Minimum optical phonon frequency, mean nearest-neighbour distance and band gap for a set of crystals of space group R3m

The table below lists the minimum optical phonon frequency, mean nearest-neighbour distance and band gap of 18 crystals of space group R3m, calculated with PBE in VASP 6.6.1.

| crystal | min. optical phonon at Γ (cm⁻¹) | mean nearest-neighbour distance (Å) | band gap (eV) |
|---|---|---|---|
| BaYbPBr | 57 | 3.038 | 1.385 |
| GeSnTeSe | 59 | 2.871 | 0.423 |
| GeSb7 | 44 | 2.859 | 0.000 |
| GaIn4Sb3As2 | 26 | 2.728 | 0.000 |
| Al2In3Sb3As2 | 27 | 2.683 | 0.000 |
| In4SbAsP2 | 30 | 2.633 | 0.000 |
| ScAgPBr | 69 | 2.619 | 1.474 |
| AlInBiAs | 38 | 2.608 | 0.000 |
| Al2In3SbAs4 | 28 | 2.602 | 0.000 |
| Mg2AsBr | 48 | 2.580 | 0.149 |
| Si6SnC | 101 | 2.178 | 0.000 |
| In2O3 | 88 | 2.153 | 0.451 |
| NbVCO | 201 | 2.102 | 0.000 |
| RbIO3 | 67 | 2.092 | 2.842 |
| SrTiO3 | 107 | 2.058 | 2.121 |
| LaCuNCl | 91 | 2.053 | 2.046 |
| Al2PN | 152 | 2.040 | 0.000 |
| VInC2 | 130 | 1.960 | 0.627 |

Where the minimum optical phonon frequency is higher, the mean nearest-neighbour distance is mostly smaller. Not every pair follows the pattern. For GeSnTeSe and Al2In3SbAs4, the minimum optical phonon frequencies are 59 cm⁻¹ and 28 cm⁻¹, so GeSnTeSe has the higher minimum optical phonon frequency, yet the mean nearest-neighbour distances are 2.871 Å and 2.602 Å, and the mean nearest-neighbour distance of GeSnTeSe is the larger one.